## Table of band gap, density, mean nearest-neighbour distance and formation energy for crystals that contain aluminium

The table lists band gap, density, mean nearest-neighbour distance and formation energy for 7 crystals that contain aluminium. All values were calculated at the LDA level with SIESTA.

| crystal | structure | band gap (eV) | density (g/cm³) | mean nearest-neighbour distance (Å) | formation energy (eV/atom) |
|---|---|---|---|---|---|
| AlGa2SbP2 | P3m1 | 0.000 | 4.28 | 2.393 | -0.2966 |
| GaAlN2 | P-4m2 | 3.211 | 4.85 | 1.894 | -1.4545 |
| AlIn3As4 | Cm | 0.211 | 5.27 | 2.537 | -0.2847 |
| Al2InN3 | C2/m | 2.335 | 6.01 | 2.067 | -1.0831 |
| Y3Al3NiPd2 | P-6 | 0.000 | 6.25 | 2.687 | -0.8019 |
| TiAlCoCu | Pmm2 | 0.000 | 6.62 | 2.377 | -0.2564 |
| AlBiO3 | cubic perovskite | 1.562 | 9.09 | 2.019 | -2.4976 |

Mean nearest-neighbour distance and band gap tend to move in opposite directions across the table. AlIn3As4 and TiAlCoCu do not follow this tendency. The mean nearest-neighbour distance of AlIn3As4 is larger (2.537 Å vs. 2.377 Å), yet its band gap is larger than that of TiAlCoCu (0.211 eV vs. 0.000 eV). With LDA, calculated band gaps tend to be smaller than those measured.